The following table collects degree of spin polarisation near the Fermi level and net spin moment per atom for 8 crystals that contain iron. These are calculated values, obtained with PBE using SIESTA. The mean atomic mass follows from the formula alone, so it is not among the calculated results.

| crystal | structure | mean atomic mass (u) | degree of spin polarisation (%) | net moment per atom (μB) |
|---|---|---|---|---|
| AlGaFe2 | P4/mmm | 52.1 | 78 | 0.4 |
| ZnFeCoSi | F-43m | 52.1 | 73 | 0.9 |
| Mn2Fe3 | C2/m | 55.5 | 65 | 1.7 |
| Fe3Ni2 | Immm | 57.0 | 65 | 1.8 |
| Fe3Pt2 | Immm | 111.5 | 63 | 1.9 |
| MnFe4Pd2Pt | Pmmm | 85.8 | 57 | 2.0 |
| Fe4Ni | C2/m | 56.4 | 54 | 2.2 |
| Fe3Co2 | C2/m | 57.1 | 58 | 2.3 |

The degree of spin polarisation near the Fermi level and the net spin moment per atom tend to move in opposite directions: where the degree of spin polarisation near the Fermi level is higher, the net spin moment per atom is mostly smaller. We should not read too much into this tendency. For Fe3Co2 the degree of spin polarisation near the Fermi level is 58 % and for MnFe4Pd2Pt it is 57 %, so Fe3Co2 has the higher degree of spin polarisation near the Fermi level. Its net spin moment per atom, however, is larger, at 2.3 μB against 2.0 μB.